For 20 crystals of space group I-4, the Debye temperature and Young's modulus were calculated with LDA in CP2K 2026.2 and are given in the table.

\begin{tabular}{lrr}
\hline
crystal & elastic Debye temperature (K) & Young's modulus (GPa) \\
\hline
Si4GeSnC2 & 601.0 & 221.4 \\
Zn2SiGeP4 & 474.4 & 142.6 \\
Si4Ge5Sn & 416.9 & 137.4 \\
ZnAlGaSiAs4 & 369.2 & 114.0 \\
AlGa4As5 & 350.5 & 112.7 \\
BAsO4 & 495.4 & 101.8 \\
Cd2SiGeAs4 & 285.2 & 85.8 \\
ZnCuAgGeS4 & 313.6 & 80.5 \\
BPS4 & 433.9 & 76.5 \\
ZnAlGaSe4 & 279.9 & 71.5 \\
In4Sb2AsP & 229.8 & 67.1 \\
AlGaAg2S4 & 275.7 & 62.0 \\
ZnCdSn2Sb4 & 209.4 & 60.8 \\
AlGaCuAgTe4 & 215.2 & 58.8 \\
AlGaAg2Se4 & 224.1 & 55.3 \\
BSbO4 & 314.6 & 53.8 \\
CuAgHgSiTe4 & 188.0 & 52.5 \\
CuAgHgSnSe4 & 190.9 & 50.6 \\
AlGaCdTe4 & 197.4 & 48.9 \\
YInAg2Se4 & 129.2 & 21.2 \\
\hline
\end{tabular}

Crystals with a higher Young's modulus tend to have a higher Debye temperature as well. In4Sb2AsP does not follow this tendency. Compared with BSbO4, it has the higher Young's modulus (67.1 GPa against 53.8 GPa), but the lower Debye temperature (229.8 K against 314.6 K). A Young's modulus of 221.4 GPa is calculated for Si4GeSnC2, the highest value in the table. The lowest, 21.2 GPa, belongs to YInAg2Se4. For the 5 crystals that contain germanium, the Young's modulus averages 133.5 GPa. The remaining crystals average 67.2 GPa.